## A comparison of elastic constant C13 and density of states near the Fermi level among crystals that contain nitrogen

This section collects the elastic constant C13 and density of states near the Fermi level of 7 crystals that contain nitrogen. Every value was obtained from PBEsol calculations carried out in the unnamed code.

```
crystal	C13 (GPa)	DOS within 0.2 eV of the Fermi level (states/eV per atom)
Zr2TaWN2 (P4mm)	75.38	0.80
TiN (rock salt)	122.08	0.40
HfVN2 (R3m)	135.77	0.65
Zr2Mo2CN (I-4m2)	135.99	0.78
HfTiN2 (R3m)	141.54	0.38
TiTa2N (P4/nmm)	193.04	0.61
Cr2N (P-31m)	251.70	1.00
```

Within this set, the density of states near the Fermi level of a crystal gives little indication of its elastic constant C13. At 251.70 GPa, the elastic constant C13 of Cr2N is highest among these crystals, and at 75.38 GPa, that of Zr2TaWN2 is lowest.